The table below lists the mean nearest-neighbour distance and density of states near the Fermi level of 18 films with (11-20) faces, which I calculated with PBEsol in Quantum ESPRESSO 7.5.

| crystal | crystal structure | film | mean nearest-neighbour distance (Å) | DOS within 0.2 eV of the Fermi level (states/eV per atom) |
|---|---|---|---|---|
| BaSi2(11-20) | P6/mmm | 6.2 Å | 2.7343 | 0.47 |
| Ga2AsN(11-20) | R3m | 5.4 Å | 2.0427 | 0.42 |
| MoN(11-20) | WC type | 10.0 Å | 2.1157 | 0.55 |
| TaNbC2(11-20) | P-6m2 | 6.1 Å | 2.0986 | 0.45 |
| ZnPbPN(11-20) | P3m1 | 7.5 Å | 2.1052 | 0.17 |
| NiGe(11-20) | R-3m | 8.4 Å | 2.3922 | 0.59 |
| NiCuSb2(11-20) | P-3m1 | 4.0 Å | 2.4669 | 0.50 |
| Al3Rh(11-20) | P-6m2 | 4.4 Å | 2.5190 | 0.56 |
| Li2Pt(11-20) | P6/mmm | 8.3 Å | 2.4482 | 0.26 |
| NiMoP2(11-20) | P6_3/mmc | 5.0 Å | 2.2491 | 0.40 |
| ZrNbN2(11-20) | P-6m2 | 4.6 Å | 2.0353 | 0.77 |
| W2MoN3(11-20) | P-6m2 | 8.5 Å | 2.1035 | 0.53 |
| CdCuSe2(11-20) | R3m | 6.0 Å | 2.3893 | 0.93 |
| TaMoCN(11-20) | P3m1 | 7.3 Å | 2.0817 | 0.40 |
| Al2NiCuPt(11-20) | P3m1 | 6.1 Å | 2.4312 | 0.46 |
| Al3Ni(11-20) | R-3m | 5.7 Å | 2.4625 | 0.53 |
| MoC(11-20) | WC type | 5.8 Å | 2.0770 | 0.56 |
| ZrB2(11-20) | P6/mmm | 7.9 Å | 2.0021 | 0.44 |

At one end of the range in density of states near the Fermi level stands CdCuSe2(11-20) with 0.93 states/eV per atom, at the other ZnPbPN(11-20) with 0.17 states/eV per atom. I can make out no clear relation between density of states near the Fermi level and mean nearest-neighbour distance in this table. The mean density of states near the Fermi level is 0.63 states/eV per atom for the 3 crystals that contain copper and 0.47 states/eV per atom for all others.